## Band gap and electron affinity of films with (110) faces

This table gives band gap and electron affinity for 10 films with (110) faces. They were computed in VASP at the PBEsol level.

| crystal | crystal structure | film | band gap (eV) | electron affinity (eV) |
|---|---|---|---|---|
| C(110) | diamond | 15.1 Å, H-capped | 2.0 | 0.94 |
| Y2Sc2InN5(110) | I4mm | 7.0 Å | 0.9 | 2.59 |
| Ba2YTaO6(110) | Fm-3m | 8.9 Å | 2.3 | 3.03 |
| Ba2LiReO6(110) | Fm-3m | 11.4 Å | 1.7 | 3.88 |
| PbSe(110) | rock salt | 17.5 Å | 0.6 | 4.06 |
| SiO2(110) | rutile | 14.8 Å | 3.9 | 4.06 |
| HgTe(110) | zinc blende | 7.0 Å | 0.7 | 4.14 |
| MgSiAs2(110) | I-42d | 6.3 Å | 0.4 | 4.72 |
| HfTiSe4(110) | I4_1/amd | 6.2 Å | 0.9 | 5.12 |
| BeSnP2(110) | I-42d | 5.7 Å | 0.2 | 5.15 |

The electron affinity and the band gap tend to move in opposite directions: a larger electron affinity usually goes with a smaller band gap. SiO2(110) and Y2Sc2InN5(110) go against this tendency. The electron affinity of SiO2(110) is larger (4.06 eV against 2.59 eV), yet its band gap is larger: 3.9 eV against 0.9 eV.

The electron affinity hardly differs between SiO2(110) (4.06 eV) and HgTe(110) (4.14 eV), while the band gap does: 3.9 eV against 0.7 eV. The largest electron affinity in the table belongs to BeSnP2(110), at 5.15 eV, and the smallest to C(110), at 0.94 eV.